Crystals of space group P3m1, with calculated c-axis phonon-limited hole mobility at 300 K and elastic constant C11

This entry gives c-axis phonon-limited hole mobility at 300 K and elastic constant C11 for 12 crystals of space group P3m1. The values come from PBEsol calculations in Quantum ESPRESSO. Mobilities combine HSE06 bands (VASP) with GGA electron–phonon couplings (Quantum ESPRESSO).

| crystal | c-axis phonon-limited hole mobility at 300 K (cm²/(V s)) | C11 (GPa) |
|---|---|---|
| SiC | 2 | 480 |
| Ga2InN3 | 12 | 288 |
| AlIn2N3 | 15 | 251 |
| BaAlGeH | 84 | 130 |
| Al2AsP | 87 | 140 |
| AlInAsP | 105 | 119 |
| AlBP2 | 154 | 201 |
| SrAlGeH | 161 | 144 |
| CaGaSiH | 324 | 164 |
| InBSbP | 378 | 145 |
| GaBP2 | 389 | 219 |
| B3SbAs2 | 951 | 278 |

No clear trend connects elastic constant C11 with c-axis phonon-limited hole mobility at 300 K for these crystals.